Using VASP 6.6.1 at the r2SCAN+D3(BJ) level, the effective hole mass, band gap and effective electron mass were obtained for 8 crystals that contain bismuth. They are listed below. Before these calculations, the structures were relaxed with PBE+D3(BJ). The mean atomic mass column is obtained from the formula, not from the calculations.

| crystal | structure | mean atomic mass (u) | hole mass (mₑ) | band gap (eV) | electron mass (mₑ) |
|---|---|---|---|---|---|
| Bi2Se3 | R-3m | 131 | 0.145 | 0.403 | 0.1 |
| Bi2Sb4Te3Se6 | C2/m | 117 | 0.123 | 0.506 | 0.1 |
| InBiTeSe2 | R3m | 122 | 0.465 | 0.645 | 0.2 |
| BiTeCl | P6_3mc | 124 | 0.736 | 1.485 | 0.2 |
| BiSb3Te4Se2 | Pm | 124 | 0.062 | 0.306 | 0.2 |
| Bi2Sb2Se3S3 | R3m | 99 | 0.339 | 0.507 | 0.2 |
| Bi2Sb2Te5S | Pm | 133 | 0.102 | 0.444 | 0.2 |
| Bi2Sb2Se3S3 | Pm | 99 | 0.257 | 0.393 | 0.2 |

The largest effective hole mass belongs to BiTeCl (0.736 mₑ) and the smallest to BiSb3Te4Se2 (0.062 mₑ). Crystals with a larger effective hole mass mostly have a larger band gap as well. The tendency does not hold for Bi2Sb2Se3S3 (Pm) and Bi2Sb4Te3Se6. Although Bi2Sb2Se3S3 (Pm) has the larger effective hole mass of the two (0.257 mₑ, 0.123 mₑ), its band gap of 0.393 eV is smaller than the 0.506 eV of Bi2Sb4Te3Se6.